This report covers 16 point defects in crystals that contain titanium. Their change in volume per atom and distance to the site's neighbours were obtained from r2SCAN+D3(BJ) calculations carried out with the unnamed code.

| crystal | crystal structure | defect | change in volume (%) | mean distance to neighbours (Å) |
|---|---|---|---|---|
| Ti2In5 | P4/mbm | 25% Zr | 2.7 | 3.0701 |
| TiS2 | CdI2 type | Sb-doped, cell of 27 atoms | 0.3 | 2.8388 |
| BaSrHfTiO6 | F-43m | Y-doped, cell of 40 atoms | -1.3 | 2.7285 |
| TiSe2 | CdI2 type | Cd-doped, cell of 27 atoms | 1.0 | 2.7266 |
| TiSn2Se6 | P-3m1 | 12.5% In | 0.1 | 2.7214 |
| TiSe5 | Cmcm | 3.33% Te | 1.1 | 2.7098 |
| ZrTiSe2S2 | P3m1 | Br-doped, cell of 24 atoms | 1.6 | 2.7092 |
| TiPt3Se7S | Pm | Te-doped, cell of 24 atoms | 1.0 | 2.6132 |
| Zr2TiSe4S2 | P3m1 | Nb-doped, cell of 36 atoms | -1.6 | 2.6085 |
| ZrHfTiS6 | P3m1 | P-doped, cell of 36 atoms | -1.1 | 2.5656 |
| Ti4Bi2O11 | C2/m | Se-doped, cell of 34 atoms | 6.5 | 2.4860 |
| LaTiO3 | Pnma | Sn-doped, cell of 40 atoms | 1.9 | 2.0358 |
| TiAl2O5 | Cmcm | Sn-doped, cell of 48 atoms | 2.5 | 2.0315 |
| HfTiO4 | I-4m2 | Pd-doped, cell of 30 atoms | 0.5 | 2.0105 |
| Sr2HfTiO6 | I4/m | Nb-doped, cell of 40 atoms | -0.5 | 2.0001 |
| BaTiO3 | P4mm | W-doped, cell of 40 atoms | -0.5 | 1.9474 |

Taken side by side, the change in volume per atom and the distance to the site's neighbours of these crystals scatter without a clear pattern. The largest distance to the site's neighbours belongs to Ti2In5 with 25% Zr (3.0701 Å), the smallest distance to the site's neighbours to W-doped BaTiO3 (1.9474 Å).